## Maximum zone-centre phonon frequency without LO shift and elastic constant C11 of crystals that contain indium

This screening covered 13 crystals that contain indium. Their maximum zone-centre phonon frequency without LO shift and elastic constant C11 were computed with PBE in VASP 6.6.1 and are collected in the table.

| crystal | structure | max. phonon at Γ, no LO shift (cm⁻¹) | C11 (GPa) |
|---|---|---|---|
| InAgSn | half-Heusler | 120.18 | 42.4 |
| InSb | wurtzite | 166.06 | 64.2 |
| AlInPd | half-Heusler | 199.89 | 122.9 |
| La3InSi | Pm-3m | 271.35 | 90.6 |
| Al3GaIn2Sb6 | P3m1 | 307.44 | 78.0 |
| InCuSe2 | P6_3/mmc | 308.04 | 51.1 |
| Al2InSb3 | P3m1 | 308.26 | 83.1 |
| LiInS2 | I-42d | 357.75 | 47.8 |
| YSc2InN4 | I-4m2 | 492.53 | 308.4 |
| BeInP | P4/nmm | 544.39 | 130.3 |
| TaInO2 | P-6m2 | 547.41 | 269.5 |
| MgZnIn4O8 | F-43m | 560.21 | 192.0 |
| Sc3InN4 | P4/mmm | 597.53 | 384.1 |

At the two ends of the elastic constant C11 range stand Sc3InN4, at the top with 384.1 GPa, and InAgSn, at the bottom with 42.4 GPa. There is a general trend for the maximum zone-centre phonon frequency without LO shift and the elastic constant C11 to rise together, although it does not hold for every crystal. The trend has exceptions. LiInS2 has a higher maximum zone-centre phonon frequency without LO shift than AlInPd (357.75 cm⁻¹ against 199.89 cm⁻¹), yet its elastic constant C11, 47.8 GPa, is lower than that of AlInPd, 122.9 GPa. With almost equal maximum zone-centre phonon frequency without LO shift, 544.39 cm⁻¹ for BeInP and 547.41 cm⁻¹ for TaInO2, the two crystals still differ clearly in elastic constant C11: 130.3 GPa and 269.5 GPa.